Calculated minimum direct gap and effective hole mass of crystals of space group P2_1/m

This table gives calculated minimum direct gap and effective hole mass for 6 crystals of space group P2_1/m. The calculations used PBE and were run in CP2K.

```json
[
  {"crystal": "SiGe", "minimum direct gap (eV)": 0.673, "hole mass (mₑ)": 0.1},
  {"crystal": "Cu2BiSbS4", "minimum direct gap (eV)": 0.736, "hole mass (mₑ)": 1.3},
  {"crystal": "Ga6Se7", "minimum direct gap (eV)": 0.747, "hole mass (mₑ)": 0.6},
  {"crystal": "YGa2N3", "minimum direct gap (eV)": 1.052, "hole mass (mₑ)": 0.9},
  {"crystal": "BSbO3", "minimum direct gap (eV)": 3.881, "hole mass (mₑ)": 2.1},
  {"crystal": "HfSiO4", "minimum direct gap (eV)": 4.740, "hole mass (mₑ)": 2.3}
]
```

The effective hole mass mostly goes up with the minimum direct gap. Ga6Se7 and Cu2BiSbS4 are an exception. Ga6Se7 has a larger minimum direct gap than Cu2BiSbS4 (0.747 eV and 0.736 eV), but a smaller effective hole mass (0.6 mₑ and 1.3 mₑ).